Calculated volume per atom, density, formation energy and band gap of crystals that contain gallium

This table covers 10 crystals that contain gallium. For each, it gives the volume per atom, density, formation energy and band gap. We calculated them with HSE06 in VASP 6.6.1.

\begin{tabular}{lrrrrr}
\hline
crystal & structure & volume per atom (Å³) & density (g/cm³) & formation energy (eV/atom) & band gap (eV) \\
\hline
LaYGa2O6 & R32 & 11.391 & 6.753 & -2.827 & 5.666 \\
ScGaO3 & R3c & 10.649 & 5.073 & -2.830 & 5.663 \\
Ga2TeSe2 & I4\_1md & 29.407 & 4.800 & -0.631 & 2.659 \\
GaIn3S6 & P1 & 26.065 & 3.864 & -0.669 & 2.340 \\
Al8Ga2SbAs5P4 & C2 & 22.329 & 3.627 & -0.578 & 1.857 \\
Ga4Te5Se & P1 & 31.179 & 5.304 & -0.465 & 1.570 \\
GaAgHg2SeS3 & Cm & 24.665 & 6.345 & -0.422 & 1.052 \\
AlGaRu & Fdd2 & 13.735 & 7.970 & -0.741 & 0.614 \\
AlGa3Ru2 & C2 & 13.857 & 8.754 & -0.646 & 0.595 \\
GaIn6As7 & R3 & 27.559 & 5.522 & -0.380 & 0.500 \\
\hline
\end{tabular}

Crystals with a larger volume per atom mostly have a higher formation energy as well. Ga2TeSe2 and GaAgHg2SeS3 go against this trend. Ga2TeSe2 has the larger volume per atom of the two, 29.407 Å³ against 24.665 Å³. Yet its formation energy is lower: -0.631 eV/atom against -0.422 eV/atom. The 3 crystals that contain selenium have a mean volume per atom of 28.417 Å³. The others have a mean of 17.941 Å³.